**Longitudinal speed of sound and Young's modulus for a set of crystals that contain indium**

The following 8 crystals that contain indium are listed with their longitudinal speed of sound and Young's modulus, as calculated with revPBE in the program SIESTA 5.4.2.

```
crystal                    longitudinal speed of sound (km/s)  Young's modulus (GPa)
In8CoCuPd2 (P422)                                       3.388                  59.60
InAs (zinc blende)                                      3.954                  62.76
InPt3 (Cu3Au type)                                      3.960                 168.04
ScInO3 (cubic perovskite)                               5.852                 110.05
YIn2N3 (P-3m1)                                          5.948                 205.92
ScInN2 (P-4m2)                                          6.029                 116.95
InAlN2 (P-4m2)                                          6.705                 183.97
InBN2 (P-4m2)                                           7.351                 264.65
```

On the whole, the longitudinal speed of sound and the Young's modulus rise together: where the longitudinal speed of sound is higher, the Young's modulus is mostly higher too. ScInO3 and InPt3 go against this tendency. The longitudinal speed of sound of ScInO3 is higher (5.852 km/s against 3.960 km/s), while its Young's modulus is lower: 110.05 GPa against 168.04 GPa.